# Overview of band gap and volume per atom in crystals that contain hafnium

For 7 crystals that contain hafnium, the band gap and volume per atom were calculated with PBEsol using VASP 6.6.1, and the results are given below. The column for mean atomic mass is derived from the formula alone.

```json
[
  {"crystal": "Hf2GeSnO8", "structure": "Cm", "band gap (eV)": 2.5, "volume per atom (Å³)": 13.48, "mean atomic mass (u)": 56.36},
  {"crystal": "Hf2Al3Ni", "structure": "R-3m", "band gap (eV)": 0.0, "volume per atom (Å³)": 15.89, "mean atomic mass (u)": 82.77},
  {"crystal": "Zr3HfO8", "structure": "P2", "band gap (eV)": 4.3, "volume per atom (Å³)": 12.21, "mean atomic mass (u)": 48.35},
  {"crystal": "Zr2Hf2Si3Ge", "structure": "Pm", "band gap (eV)": 0.0, "volume per atom (Å³)": 17.20, "mean atomic mass (u)": 87.04},
  {"crystal": "HfGa4O8", "structure": "C2/m", "band gap (eV)": 2.9, "volume per atom (Å³)": 11.75, "mean atomic mass (u)": 45.03},
  {"crystal": "ZrHf2C2N", "structure": "P-3m1", "band gap (eV)": 0.0, "volume per atom (Å³)": 12.13, "mean atomic mass (u)": 81.04},
  {"crystal": "Hf3Sn3N8", "structure": "R-3m", "band gap (eV)": 1.9, "volume per atom (Å³)": 13.13, "mean atomic mass (u)": 71.69}
]
```

Where the band gap is larger, the mean atomic mass is usually lower. Zr3HfO8 has a larger band gap than HfGa4O8 (4.3 eV against 2.9 eV), yet its mean atomic mass is higher: 48.35 u against 45.03 u.

Measured band gaps are usually larger than those obtained with PBEsol. These calculations do not show whether all of these crystals can be made, and some exist only on paper.